For 12 films that contain indium, the minimum direct gap, electron affinity and ionisation energy were computed at the HSE06 level with VASP. The values are given in the table. Prior to these calculations, the structures were relaxed with r2SCAN.

| crystal | crystal structure | film | minimum direct gap (eV) | electron affinity (eV) | ionisation energy (eV) |
|---|---|---|---|---|---|
| AlIn2P2N(11-20) | P3m1 | 3.8 Å | 2.8 | 3.38 | 6.15 |
| GaInP2(11-20) | P3m1 | 4.0 Å | 2.7 | 3.46 | 6.10 |
| Al3InN4(010) | Cm | 4.8 Å | 2.2 | 3.67 | 5.89 |
| InCd2CuS4(100) | I-42m | 8.5 Å | 2.2 | 3.65 | 5.62 |
| Sc3AlInN5(010) | Imm2 | 9.0 Å | 2.1 | 2.45 | 4.55 |
| GaIn2Sb2As(11-20) | P3m1 | 4.4 Å | 2.0 | 3.49 | 5.31 |
| Al2InSbAs2(100) | Imm2 | 8.4 Å | 1.8 | 3.82 | 5.35 |
| InCdSbS(11-20) | R3m | 11.0 Å | 1.5 | 3.79 | 5.28 |
| In2CuAsSe2(100) | I-4m2 | 4.2 Å | 1.4 | 3.98 | 5.41 |
| InSb(110) | zinc blende | 9.2 Å | 1.4 | 3.58 | 4.94 |
| InAs(110) | zinc blende | 12.9 Å | 1.2 | 4.03 | 5.23 |
| GaIn3Sb2As2(010) | Cm | 6.6 Å | 1.1 | 4.30 | 5.14 |

In general, a higher ionisation energy went together with a larger minimum direct gap, although not in every case. The tendency did not hold for In2CuAsSe2(100) compared with Sc3AlInN5(010): with a higher ionisation energy (5.41 eV against 4.55 eV), In2CuAsSe2(100) had a smaller minimum direct gap, 1.4 eV against 2.1 eV. Among these crystals, the ionisation energy was highest for AlIn2P2N(11-20), with 6.15 eV, and lowest for Sc3AlInN5(010), with 4.55 eV.